Table of minimum direct gaps: crystals that contain tellurium

Using ABINIT at the PBE level, I obtained the minimum direct gaps of 10 crystals that contain tellurium, as listed below. I did not relax the structures again, as this had been done beforehand with LDA. The column of mean atomic mass needs no calculation, since the formula determines it.

```
crystal            minimum direct gap (eV)  mean atomic mass (u)
Cd2TeSe (P3m1)                         0.4                   108
HgPbTeSe (P3m1)                        0.5                   154
Zn6TeSe3S2 (P3m1)                      0.5                    68
Zn2TeSe (P3m1)                         0.7                    84
SnPbTeSe (P3m1)                        0.9                   133
Mg6TeSe3S2 (P3m1)                      1.6                    48
Tl2TeCl6 (Fm-3m)                       2.5                    83
K2TeCl6 (Fm-3m)                        2.6                    46
Rb2TeCl6 (Fm-3m)                       2.7                    57
Cs2TeCl6 (Fm-3m)                       2.7                    67
```

In most cases, the crystal with the larger minimum direct gap has the lower mean atomic mass. Not every pair follows this. For SnPbTeSe the minimum direct gap is 0.9 eV and for Zn6TeSe3S2 it is 0.5 eV, so SnPbTeSe has the larger minimum direct gap, yet the mean atomic mass of SnPbTeSe, 133 u, is higher than that of Zn6TeSe3S2, 68 u. Split into two groups, the table gives a mean minimum direct gap of 0.8 eV for the 6 crystals that contain selenium and 2.6 eV for all others.